Band gaps of crystals of space group P-3m1

Using HSE06+D3(BJ)-ATM as implemented in the unnamed plane-wave code, we computed the band gaps of 9 crystals of space group P-3m1, and the table shows them side by side. All geometries had first been relaxed with PBEsol, a different method from the one used here. The mean atomic mass column is read off the formula, not computed in the runs.

| crystal | band gap (eV) | mean atomic mass (u) |
|---|---|---|
| Mg2ZnO3 | 4.9 | 27.0 |
| AlGaCu2O4 | 2.8 | 36.0 |
| La2TeS2 | 2.6 | 93.9 |
| ScGaCu2O4 | 2.5 | 38.2 |
| Y2InN3 | 2.3 | 55.8 |
| Sc2InN3 | 2.1 | 41.1 |
| Nd2TeS2 | 2.1 | 96.0 |
| GaInCu2O4 | 1.8 | 47.0 |
| Sm2TeS2 | 0.0 | 98.5 |

In most rows, band gap and mean atomic mass pull in opposite directions: a larger band gap usually comes with a lower mean atomic mass. The rule does not hold for every pair. La2TeS2 has a larger band gap than Sc2InN3 (2.6 eV against 2.1 eV), yet a higher mean atomic mass (93.9 u against 41.1 u). Sm2TeS2 has the smallest band gap in the set, 0.0 eV, while that of Mg2ZnO3 is the largest, at 4.9 eV. Averaged over the 4 crystals that contain oxygen, the band gap comes to 3.0 eV. For the others it is 1.8 eV.